**Density and maximum zone-centre phonon frequency without LO shift for a set of crystals of space group P-43m that contain germanium**

For each of 7 crystals of space group P-43m that contain germanium, the table lists the density and maximum zone-centre phonon frequency without LO shift. These are computed values, obtained with r2SCAN as implemented in the unnamed plane-wave code.

| crystal | density (g/cm³) | max. phonon at Γ, no LO shift (cm⁻¹) |
|---|---|---|
| Ge3C5 | 5.670 | 853 |
| Nb4GeC3 | 6.120 | 621 |
| GeSn4C3 | 6.411 | 527 |
| Ta3SiGe4 | 7.410 | 301 |
| Ti4PdPt3Ge4 | 9.298 | 291 |
| Zr4PdPt3Ge4 | 9.565 | 241 |
| Hf4PdPt3Ge4 | 12.235 | 212 |

Read the ranking by density backwards and one has the ranking by maximum zone-centre phonon frequency without LO shift, for every crystal in the table.